The following table gathers 12 crystals of four elements, together with their mean nearest-neighbour distance and density of states near the Fermi level as calculated at the PBEsol level in VASP.

```
crystal      structure  mean nearest-neighbour distance (Å)  DOS within 0.2 eV of the Fermi level (states/eV per atom)
PdPtSbAs          P3m1                               2.6566                                                       0.53
NbSi4Ge2C3        P3m1                               2.0817                                                       0.39
Ti2TaNi2Si3         Pm                               2.3904                                                       0.85
Al2Ga2AsN3          Cm                               1.9941                                                       0.09
Zr2AlRh4Pb        R-3m                               2.6385                                                       0.63
Al2NiCuPt         P3m1                               2.4431                                                       0.44
CoNiPt2Si2         R3m                               2.2820                                                       0.33
W3Mo3B2P2         Amm2                               2.2570                                                       0.55
Ba2TaFeO6       P4/mmm                               2.1327                                                       0.24
CoNi2W2Si4        P3m1                               2.3323                                                       0.32
Ni3Ir2RuSi3       Amm2                               2.2968                                                       0.50
K2TiMoO6        P4/mmm                               2.0782                                                       0.09
```

If you plot the density of states near the Fermi level against the mean nearest-neighbour distance, most points follow a rising trend, so a larger mean nearest-neighbour distance usually means a higher density of states near the Fermi level. Contrary to this tendency, PdPtSbAs has a larger mean nearest-neighbour distance than Ti2TaNi2Si3 (2.6566 Å against 2.3904 Å), while its density of states near the Fermi level is lower (0.53 states/eV per atom against 0.85 states/eV per atom). As for the mean nearest-neighbour distance, the two ends of the range are marked by PdPtSbAs with 2.6566 Å and by Al2Ga2AsN3 with 1.9941 Å.